### Table of mean nearest-neighbour distance and density for crystals that contain vanadium

This table holds mean nearest-neighbour distance and density for 13 crystals that contain vanadium. The values come from CHGNet 0.3.0 calculations in the chgnet package. The column for mean atomic mass is derived from the formula alone.

```
crystal,mean atomic mass (u),mean nearest-neighbour distance (Å),density (g/cm³)
Ba2VSbO6 (P4/mmm),54,2.18,6.42
V2GaN (P6_3/mmc),46,2.18,6.56
GdErV2O8 (I-4m2),46,1.84,5.53
V4GaS8 (F-43m),41,2.30,3.84
TaV2SbO10 (Pm),40,1.83,5.00
HfV3O8 (C2/m),38,1.92,5.85
Ti3VSi8 (C222),35,2.53,4.22
Ca2VN3 (C2/c),29,2.02,3.36
TiVO4 (P-42_1m),27,1.93,4.29
Ti3VO8 (Immm),27,1.96,4.21
CaV2O6 (C2/m),26,1.81,2.75
Li2NbVO6 (R3),25,1.88,4.03
MgVO3 (cubic perovskite),25,2.06,3.73
```

The density ranges from 2.75 g/cm³ for CaV2O6 to 6.56 g/cm³ for V2GaN. The density tends to be higher where the mean atomic mass is higher.

Compare V4GaS8 and TiVO4: the mean atomic mass is 41 u against 27 u, the density 3.84 g/cm³ against 4.29 g/cm³, so V4GaS8 combines a higher mean atomic mass with a density that is lower. The volume per atom of V4GaS8, 17.6 Å³, exceeds that of TiVO4, 10.5 Å³, by enough to outweigh the heavier atoms of V4GaS8. This is why V4GaS8 is the less dense of the two. Another pair runs against the tendency: Ca2VN3 has the higher mean atomic mass (29 u, against 25 u for Li2NbVO6) but the lower density (3.36 g/cm³, against 4.03 g/cm³). Since density is mean atomic mass over volume per atom, Ca2VN3 is less dense than Li2NbVO6 when its larger volume per atom (14.3 Å³ against 10.5 Å³) outweighs its heavier atoms, which is the case here.